**Crystals that contain nickel: mean nearest-neighbour distance and longitudinal speed of sound**

We consider 9 crystals that contain nickel. Their mean nearest-neighbour distance and longitudinal speed of sound were calculated with the unnamed code at the r2SCAN+rVV10 level and are listed below.

```
crystal	structure	mean nearest-neighbour distance (Å)	longitudinal speed of sound (km/s)
MnNiO3	R-3	1.89	8.0
AlNi	CsCl type	2.47	6.9
ZrNiF6	Fm-3m	1.98	6.6
Al3NiPt	P3m1	2.47	6.0
YNiSb	half-Heusler	2.73	5.1
Y4Ni3PtSb4	P-43m	2.75	4.9
Y2NiPtSb2	P-4m2	2.77	4.7
InNi	CsCl type	2.69	4.6
Y4NiPt3Sb4	P-43m	2.79	4.5
```

In general, a higher longitudinal speed of sound goes together with a smaller mean nearest-neighbour distance. Not every pair follows this pattern. For Y4Ni3PtSb4 the longitudinal speed of sound is 4.9 km/s and for InNi it is 4.6 km/s, so Y4Ni3PtSb4 has the higher longitudinal speed of sound, yet the mean nearest-neighbour distance of Y4Ni3PtSb4, 2.75 Å, is larger than the 2.69 Å of InNi. The longitudinal speed of sound is highest for MnNiO3, at 8.0 km/s, and lowest for Y4NiPt3Sb4, at 4.5 km/s. Separating the 4 crystals that contain antimony from the others gives mean longitudinal speeds of sound of 4.8 km/s and 6.4 km/s, respectively.